# Table of maximum zone-centre phonon frequency without LO shift and elastic constant C33 for crystals that contain tantalum

Below are 13 crystals that contain tantalum with their maximum zone-centre phonon frequency without LO shift and elastic constant C33, each calculated with PET-OMAD-S using UPET.

```
crystal     structure  max. phonon at Γ, no LO shift (cm⁻¹)  C33 (GPa)
TiTaN            P31m                                   596     376.59
TaNb2P3         P-3m1                                   377     219.06
TaNb4CN4         P3m1                                   663     672.29
TaNbCu6Se8      P-42m                                   309      75.07
TaMo2B6        P6/mmm                                   826     350.16
TiTaW2         P4/mmm                                   269     263.45
Ta3Nb3Ge2         R32                                   245     247.63
Ta5Nb3C8          R3m                                   691     430.15
LiTaSe3          R-3c                                   335      85.45
TiTa2Nb2N5     I4/mmm                                   608     590.90
TaGe2Pb         P-4m2                                   264      62.01
TiTaVAl5       P4/mmm                                   344     192.92
TiTa2Al        P4/mmm                                   294     218.85
```

- As a rule, the elastic constant C33 is higher where the maximum zone-centre phonon frequency without LO shift is higher, with some exceptions.
- Compared with Ta3Nb3Ge2, TaNbCu6Se8 has a higher maximum zone-centre phonon frequency without LO shift (309 cm⁻¹ against 245 cm⁻¹) and still an elastic constant C33 that is lower (75.07 GPa against 247.63 GPa).
- A further exception involves TiTaVAl5 and TiTaW2: TiTaVAl5 has the higher maximum zone-centre phonon frequency without LO shift (344 cm⁻¹ against 269 cm⁻¹), yet its elastic constant C33 of 192.92 GPa is lower than the 263.45 GPa of TiTaW2.
- The maximum zone-centre phonon frequency without LO shift ranges from 245 cm⁻¹ for Ta3Nb3Ge2 to 826 cm⁻¹ for TaMo2B6.